Calculated values of the effective hole mass and density are given below for 6 crystals that contain fluorine. They were obtained with HSE06+D3(BJ), using the unnamed code.

<table>
<tr><th>crystal</th><th>structure</th><th>hole mass (mₑ)</th><th>density (g/cm³)</th></tr>
<tr><td>La2SeCl2F2</td><td>R-3m</td><td>0.9</td><td>5.082</td></tr>
<tr><td>SnF4</td><td>C2/c</td><td>1.7</td><td>5.850</td></tr>
<tr><td>PH2SeC8F3</td><td>P-1</td><td>2.2</td><td>2.297</td></tr>
<tr><td>ZnH10C10N2F4</td><td>P2_1/c</td><td>4.3</td><td>1.882</td></tr>
<tr><td>SnAs2H22C16Br6F2</td><td>P-1</td><td>4.4</td><td>2.510</td></tr>
<tr><td>H3C8NOF2</td><td>P2_1/c</td><td>7.0</td><td>1.769</td></tr>
</table>

Among the crystals listed, H3C8NOF2 has the largest effective hole mass, at 7.0 mₑ, whereas the smallest effective hole mass, 0.9 mₑ, belongs to La2SeCl2F2. As a rule, though not without exceptions, the crystals with the larger effective hole masses are those with the lower densities. Comparison of SnF4 with La2SeCl2F2 shows a departure from this pattern. The effective hole mass of SnF4 is larger (1.7 mₑ compared with 0.9 mₑ), whereas its density is higher (5.850 g/cm³ compared with 5.082 g/cm³).

It should be kept in mind that these calculations say nothing about whether all of the crystals can be made. Some of them exist only on paper.